**Table of change in volume per atom and distance to the site's neighbours for point defects in crystals that contain zirconium**

This entry recorded the change in volume per atom and distance to the site's neighbours of 8 point defects in crystals that contain zirconium. All values were calculated at the PET-OMat-S level with UPET.

\begin{tabular}{lrrrr}
\hline
crystal & crystal structure & defect & change in volume (\%) & mean distance to neighbours (Å) \\
\hline
Sr2ZrTiO6 & I4/m & Nb-doped, cell of 40 atoms & -0.64 & 2.03 \\
ZrO2 & P2\_1/c & 25\% Nb & -1.39 & 2.14 \\
ZrTi2N3 & P-3m1 & Fe-doped, cell of 24 atoms & -0.02 & 2.20 \\
Zr3CN & R-3 & Hf-doped, cell of 30 atoms & -0.22 & 2.29 \\
ZrNi5 & F-43m & 5\% Pd & 1.98 & 2.45 \\
Zr2HfN3 & P-3m1 & Pb-doped, cell of 24 atoms & 3.73 & 2.51 \\
ZrPt3Si4 & Pm & Ge-doped, cell of 32 atoms & 0.73 & 2.76 \\
ZrAl3 & I4/mmm & 8.33\% Hg & 2.45 & 2.96 \\
\hline
\end{tabular}

A larger change in volume per atom mostly went together with a larger distance to the site's neighbours. Not every crystal followed this tendency. Nb-doped Sr2ZrTiO6, with a change in volume per atom of -0.64 %, had a larger change in volume per atom than ZrO2 with 25% Nb (-1.39 %), yet its distance to the site's neighbours of 2.03 Å was smaller than the 2.14 Å of ZrO2 with 25% Nb. Of the crystals listed, ZrAl3 with 8.33% Hg had the largest distance to the site's neighbours, 2.96 Å, and Nb-doped Sr2ZrTiO6 had the smallest distance to the site's neighbours, 2.03 Å.